Calculated Debye temperature, longitudinal speed of sound, density and Poisson's ratio of crystals of space group P4/mmm

Listed below are 7 crystals of space group P4/mmm with their Debye temperature, longitudinal speed of sound, density and Poisson's ratio. All values were calculated with PBE in the unnamed plane-wave code.

| crystal | elastic Debye temperature (K) | longitudinal speed of sound (km/s) | density (g/cm³) | Poisson's ratio |
|---|---|---|---|---|
| K6BiAs | 148 | 2.7 | 2.833 | 0.29 |
| NaBi | 162 | 2.7 | 6.608 | 0.28 |
| GaInS2 | 265 | 4.3 | 4.942 | 0.33 |
| InNi2Ag | 317 | 4.6 | 9.513 | 0.32 |
| KLaHf2O6 | 478 | 6.2 | 7.406 | 0.26 |
| KLaNb2O6 | 537 | 7.1 | 5.722 | 0.30 |
| HfNbC2 | 635 | 7.2 | 10.329 | 0.20 |

Where the Debye temperature is higher, the density is mostly higher too. An exception is seen with KLaNb2O6 and InNi2Ag: KLaNb2O6 has the higher Debye temperature (537 K against 317 K), yet its density (5.722 g/cm³) is lower than that of InNi2Ag (9.513 g/cm³). Averaged over the 3 crystals that contain potassium, the density comes to 5.320 g/cm³. The other crystals give a mean of 7.848 g/cm³.